**Band gaps for crystals that contain oxygen**

Calculated values of band gaps follow for 7 crystals that contain oxygen. Method: evGW0@r2SCAN. Program: VASP 6.6.1. The structures used here were relaxed in advance at the r2SCAN level. The column of mean atomic mass needs no calculation, only the formula. Whether every one of these crystals can actually be made is not something these calculations reveal. Some are known only on paper.

```
crystal            mean atomic mass (u)  band gap (eV)
K2TaNbO6 (Fm-3m)                   44.8          3.176
LiAlO2 (I4_1/amd)                  16.5          9.573
CaMgC2O6 (R-3)                     18.4          9.180
CaTiO3 (R3c)                       27.2          5.044
TiSi3O8 (Cmmm)                     21.7          4.731
CaCdC2O6 (R-3)                     27.3          6.586
CdTiO3 (R3c)                       41.7          4.188
```

Of the crystals listed, LiAlO2 has the largest band gap (9.573 eV). The smallest belongs to K2TaNbO6 (3.176 eV). Broadly, as the band gap rises here, the mean atomic mass falls.

Not every pair follows the tendency. CaCdC2O6 has a larger band gap than TiSi3O8 (6.586 eV and 4.731 eV), but its mean atomic mass is higher (27.3 u and 21.7 u). Mean band gap: 4.654 eV for the 3 crystals that contain titanium, 7.129 eV for the rest.